### Calculated Poisson's ratio and shear modulus of crystals of space group P6_3/mmc

Below are 10 crystals of space group P6_3/mmc. Their Poisson's ratio and shear modulus come from PET-OMAD-S calculations run in UPET. Unlike the other columns, the mean atomic mass comes from the formula, not from the calculations.

| crystal | Poisson's ratio | mean atomic mass (u) | shear modulus (GPa) |
|---|---|---|---|
| LiH | 0.2833 | 3.97 | 14 |
| KCuTe | 0.2397 | 76.75 | 20 |
| BaLiP | 0.2094 | 58.41 | 28 |
| SrAl2As2 | 0.2158 | 58.29 | 40 |
| Sc2Ge | 0.2695 | 54.18 | 43 |
| CaGa2P2 | 0.2198 | 48.29 | 46 |
| SiGe3C2 | 0.2552 | 45.00 | 58 |
| ScN | 0.2958 | 29.48 | 77 |
| OsB2 | 0.2638 | 70.62 | 171 |
| C | 0.0857 | 12.01 | 491 |

The highest shear modulus in the set belongs to C at 491 GPa, the lowest to LiH at 14 GPa. In this table the shear modulus and the mean atomic mass show no clear relation.